# Computed formation energy, density and net spin moment per atom across crystals of space group I4/mcm

The table below lists the formation energy, density and net spin moment per atom of 7 crystals of space group I4/mcm, all calculated with PBE in Quantum ESPRESSO.

\begin{tabular}{lrrr}
\hline
crystal & formation energy (eV/atom) & density (g/cm³) & net moment per atom (μB) \\
\hline
ZnCuF4 & -1.813 & 5.08 & 0.17 \\
CaRuO3 & -1.764 & 5.38 & 0.40 \\
CdCuF4 & -1.840 & 5.41 & 0.17 \\
Ba3VO5 & -2.658 & 5.58 & 0.11 \\
SrRuO3 & -1.769 & 6.34 & 0.39 \\
Co2Cu & 0.398 & 8.44 & 1.18 \\
CuRh2 & 0.280 & 10.74 & 0.59 \\
\hline
\end{tabular}

At the top of the range, the formation energy of Co2Cu is highest, at 0.398 eV/atom. At the bottom sits Ba3VO5, with −2.658 eV/atom. The formation energy and the net spin moment per atom follow each other fairly well. A higher formation energy usually means a larger net spin moment per atom. Of all the crystals, 3 contain oxygen. Their mean formation energy is −2.064 eV/atom, against −0.744 eV/atom for the remaining ones.